The values below are band gaps of 10 crystals of space group P3m1 that contain sulfur, computed with LDA as implemented in FLEUR. Before these calculations, all structures had been relaxed with rVV10. Unlike the other columns, the mean atomic mass comes directly from the formula, not from the calculations.

| crystal | band gap (eV) | mean atomic mass (u) |
|---|---|---|
| Re2TeS3 | 0.00 | 99.37 |
| PtSnSe2S2 | 0.00 | 89.31 |
| TiSeS | 0.00 | 52.97 |
| HfVSe2S2 | 0.00 | 75.25 |
| Mo2TeS3 | 0.17 | 69.28 |
| Mo2TeSeS2 | 0.30 | 77.10 |
| W3MoSe2S6 | 0.38 | 83.15 |
| GeBi3SbS7 | 0.43 | 87.15 |
| ZrSnSeS3 | 0.43 | 64.18 |
| HfSeS | 0.59 | 96.51 |

The mean atomic mass does not follow the band gap in any clear way here.